This table presents the net spin moment per atom and density of states near the Fermi level of 13 crystals that contain cobalt. The values were computed with r2SCAN using the unnamed code. Before the calculations, the structures were relaxed with PBE.

```
crystal             net moment per atom (μB)  DOS within 0.2 eV of the Fermi level (states/eV per atom)
Fe3CoNiPt (Amm2)                       1.931                                                       0.87
Fe2Co3Ni2 (I4mm)                       1.772                                                       0.79
CoNi2Pd (C2/m)                         0.950                                                       1.03
FeCoNiPt (P4mm)                        1.489                                                       0.80
Fe3Co2 (R-3m)                          2.401                                                       0.46
MnFeCo2Ni4 (Pmm2)                      1.614                                                       0.68
Mn3Co3Pt2 (P4mm)                       2.258                                                       0.54
Al2CoNi (P4/mmm)                       0.187                                                       0.35
CrCoAs (P-62m)                         1.305                                                       0.52
Fe2Co3Pt3 (R3m)                        1.578                                                       0.80
Fe2Co2Au3Pt (P4mm)                     1.299                                                       0.47
MnFe2Co (Imm2)                         2.567                                                       0.70
Co3RuSi3Ge (R3)                        0.205                                                       0.46
```

Within this set, the net spin moment per atom does not follow the density of states near the Fermi level in any recognizable way. Averaged over the 6 crystals that contain nickel, the density of states near the Fermi level is 0.75 states/eV per atom. For the remaining crystals the average is 0.56 states/eV per atom. Of all the entries, CoNi2Pd shows the highest density of states near the Fermi level (1.03 states/eV per atom) and Al2CoNi the lowest (0.35 states/eV per atom).